## Computed distance to the site's neighbours, gap between filled and empty levels and change in volume per atom for point defects in crystals that contain oxygen

We tabulate the distance to the site's neighbours, gap between filled and empty levels and change in volume per atom for 10 point defects in crystals that contain oxygen. Every entry was calculated. The method is PBE, and the program is Quantum ESPRESSO 7.5.

| crystal | crystal structure | defect | mean distance to neighbours (Å) | gap between filled and empty levels (eV) | change in volume (%) |
|---|---|---|---|---|---|
| Y3ScO6 | R3 | La-doped, cell of 30 atoms | 2.44 | 4.5 | 1.262 |
| HfO2 | Pca2_1 | 12.5% Zr | 2.18 | 4.2 | 0.207 |
| SiO2 | P4_12_12 | 25% Sb | 2.01 | 0.4 | 9.303 |
| YAlO3 | R-3c | 8.33% N | 1.94 | 0.2 | 1.016 |
| BaO2 | I4/mmm | 6.25% Cl | 3.08 | 0.1 | 18.667 |
| MgZn2CdO4 | Pm | 6.25% F | 2.24 | 0.0 | 1.600 |
| WO3 | Im-3 | Ta-doped, cell of 32 atoms | 1.97 | 0.0 | 1.203 |
| K2TaNbO6 | Fm-3m | Ca-doped, cell of 30 atoms | 2.79 | 0.0 | -0.181 |
| Mg5ZnO6 | P31m | 20% Ga | 1.94 | 0.0 | 2.949 |
| ZrHfO4 | Cmmm | 25% Ga | 2.05 | 0.0 | -1.744 |

No clear link between the change in volume per atom and the gap between filled and empty levels appears in this table.